Films with (100) faces, mean nearest-neighbour distance and surface energy

The table lists mean nearest-neighbour distance and surface energy for 15 films with (100) faces, all calculated with PET-OMat-S in UPET.

```
crystal        crystal structure    film  mean nearest-neighbour distance (Å)  surface energy (J/m²)
Si5C(100)                   Imm2   3.5 Å                                 1.97                   1.04
BaNi2As2(100)             I4/mmm   4.1 Å                                 2.47                   0.54
FeMoAs2(100)              Pmn2_1   5.0 Å                                 2.33                   1.06
NiRuSi4(100)                C2/m   6.2 Å                                 2.35                   1.22
TiCrO4(100)                 Cmmm  12.7 Å                                 1.87                   0.55
HfTi(100)                     C2  10.5 Å                                 2.84                   1.82
GaIn4P5(100)                Imm2   4.1 Å                                 2.44                   0.48
InPd3(100)                I4/mmm   8.2 Å                                 2.77                   1.27
ZrNiSi2(100)              Pmn2_1   5.8 Å                                 2.45                   1.39
NiPdSiGe(100)             Pmn2_1   5.2 Å                                 2.34                   1.17
CoNiSi(100)               Pmn2_1   5.5 Å                                 2.30                   2.22
GaSn(100)                  I-4m2   8.3 Å                                 2.83                   0.36
LiCoPO4(100)                 I-4   4.8 Å                                 1.65                   0.55
Ge4Se5S3(100)                 C2  10.2 Å                                 2.31                   0.28
YCo2Ge2(100)              I4/mmm   7.8 Å                                 2.44                   1.65
```

- The highest surface energy in the table is that of CoNiSi(100) (2.22 J/m²), the lowest that of Ge4Se5S3(100) (0.28 J/m²).
- Sorting by mean nearest-neighbour distance does not put the surface energy in any recognisable order.
- Matching mean nearest-neighbour distance does not mean matching surface energy here. NiPdSiGe(100) (2.34 Å) has a surface energy of 1.17 J/m², CoNiSi(100) (2.30 Å) one of 2.22 J/m².